Comparison of crystals that contain sodium by formation energy and band gap

Here you will find 8 crystals that contain sodium with their formation energy and band gap, each value calculated using PBE as implemented in VASP.

\begin{tabular}{lrrr}
\hline
crystal & structure & formation energy (eV/atom) & band gap (eV) \\
\hline
NaCaAsO4 & Pnma & -2.113 & 3.678 \\
Na3I2Br & P-3m1 & -1.455 & 3.362 \\
Na2Sn2O3 & R-3m & -1.357 & 1.546 \\
NaLiNbO2 & P3m1 & -1.690 & 0.000 \\
KNa3Cu4Mo4N8 & I-4m2 & 0.085 & 0.000 \\
Na2TaNbS6 & Fm-3m & -0.832 & 0.000 \\
Na8NbGaO8 & C2/m & -1.569 & 0.000 \\
NaW3O9 & P6/mmm & -2.157 & 0.000 \\
\hline
\end{tabular}

If you sort the entries by formation energy, the band gap does not follow any clear pattern. The 5 crystals that contain oxygen have a mean formation energy of -1.777 eV/atom. The others average -0.734 eV/atom.

Band gaps calculated with PBE are usually smaller than measured ones.